Results for crystals that contain titanium: minimum direct gaps

The minimum direct gaps reported here for 7 crystals that contain titanium are calculated values. They were obtained with VASP, using LAK. Prior to these calculations, all structures had been relaxed with PBEsol. Mean atomic masses were obtained from the chemical formulas rather than from the calculations.

```
crystal     structure  mean atomic mass (u)  minimum direct gap (eV)
Sr2ZrTiO6        I4/m                    41                     3.35
NaTi2BiO6        C2/m                    42                     3.37
SrMgHfTiO6       Pmm2                    43                     3.47
HfTiO4          I-4m2                    48                     3.16
TiSnS4           Imma                    49                     0.47
HfTi2Pb3O9         Cm                    69                     3.08
TiCdBi2           R3m                   145                     0.67
```

The largest minimum direct gap in the table is found for SrMgHfTiO6, at 3.47 eV, and the smallest for TiSnS4, at 0.47 eV. Where the minimum direct gap is larger, the mean atomic mass is mostly lower. Counter to this tendency, the mean atomic mass of SrMgHfTiO6 (43 u) is higher than that of Sr2ZrTiO6 (41 u), even though the minimum direct gap of SrMgHfTiO6 is larger (3.47 eV vs 3.35 eV).